# Table of maximum zone-centre phonon frequency without LO shift, mean nearest-neighbour distance and Young's modulus for crystals that contain molybdenum

Here 16 crystals that contain molybdenum are listed with maximum zone-centre phonon frequency without LO shift, mean nearest-neighbour distance and Young's modulus. These values were calculated in SevenNet with SevenNet-l3i5. Mean atomic masses come from the chemical formula alone.

```
crystal      structure  max. phonon at Γ, no LO shift (cm⁻¹)  mean nearest-neighbour distance (Å)  Young's modulus (GPa)  mean atomic mass (u)
V3Mo            P4/mmm                                   224                                2.637                 121.10                    62
Ti2TaMoSi4        Pmm2                                   401                                2.599                 142.77                    61
TaNbW2Mo2         Amm2                                   210                                2.738                 159.59                   139
Ti3Mo3Si2C4       P3m1                                   646                                2.206                 208.21                    45
NbMo         CsCl type                                   170                                2.809                 117.28                    94
MoSi2C3           Imm2                                   792                                1.906                 204.07                    31
TiMo7             Cmmm                                   233                                2.723                 103.73                    90
In3WMo2O12        C2/m                                   762                                2.013                 166.99                    51
TaMoN2           P-3m1                                   368                                2.230                 213.08                    76
WMo2C3           P-6m2                                   716                                2.198                 431.27                    69
MnWMoB2           Cmmm                                   568                                2.156                 309.79                    71
TaCo4Mo          F-43m                                   359                                2.489                 247.99                    85
TiAl5CoMo       P4/mmm                                   373                                2.659                  64.24                    42
NbWMo2            P2/m                                   219                                2.734                 153.16                   117
Nb2Co7WMo3         R3m                                   387                                2.482                 233.16                    82
Mo6C5             C2/m                                   613                                2.111                 191.08                    58
```

Of the crystals in the table, MoSi2C3 has the highest maximum zone-centre phonon frequency without LO shift, at 792 cm⁻¹. The lowest maximum zone-centre phonon frequency without LO shift belongs to NbMo, at 170 cm⁻¹. Where the mean nearest-neighbour distance is larger, the maximum zone-centre phonon frequency without LO shift is usually lower. Compare Ti2TaMoSi4 with TaMoN2. The mean nearest-neighbour distance of Ti2TaMoSi4 is larger: 2.599 Å against 2.230 Å. The maximum zone-centre phonon frequency without LO shift of Ti2TaMoSi4 is higher: 401 cm⁻¹ against 368 cm⁻¹. The crystals Ti3Mo3Si2C4 and TaMoN2 have nearly the same mean nearest-neighbour distance, 2.206 Å and 2.230 Å. Their maximum zone-centre phonon frequency without LO shift differs clearly, with 646 cm⁻¹ for Ti3Mo3Si2C4 and 368 cm⁻¹ for TaMoN2.

A calculated crystal need not be one that can be made. Several of these exist only on paper.